We calculated the electron affinity and maximum atomic spin moment of 10 films that contain oxygen with PBEsol, using the unnamed plane-wave code. The values are collected below.

| crystal | crystal structure | film | electron affinity (eV) | max. spin moment of an atom (μB) |
|---|---|---|---|---|
| Nb2Cu3O8(010) | P-1 | 4.8 Å | 7.4 | 0.59 |
| NiWO4(010) | P2/c | 11.2 Å | 6.8 | 1.54 |
| Zn2CuAs2O8(001) | P-1 | 12.6 Å | 6.4 | 0.60 |
| CoAs2O6(11-20) | P-31m | 4.8 Å | 6.0 | 2.43 |
| V2Mn2O7(110) | C2/m | 15.0 Å | 5.1 | 3.79 |
| MgZn2CuO4(110) | – | 8 Å, Mg at the surface | 4.0 | 0.55 |
| Gd2O3(0001) | – | 12 Å, O at the surface | 2.9 | 6.76 |
| BaY2NiO5(100) | Immm | 7.5 Å | 2.8 | 1.49 |
| Li2VAlO4(100) | Pmmn | 4.0 Å | 2.2 | 1.39 |
| K4IrO4(100) | I4/m | 7.8 Å | 1.4 | 1.08 |

Of all entries, Gd2O3(0001) reaches the largest maximum atomic spin moment with 6.76 μB, while MgZn2CuO4(110) stays at 0.55 μB, the smallest value listed. Knowing the electron affinity of a crystal in this table says little about its maximum atomic spin moment. The mean maximum atomic spin moment is 0.58 μB for the 3 crystals that contain copper and 2.64 μB for all others.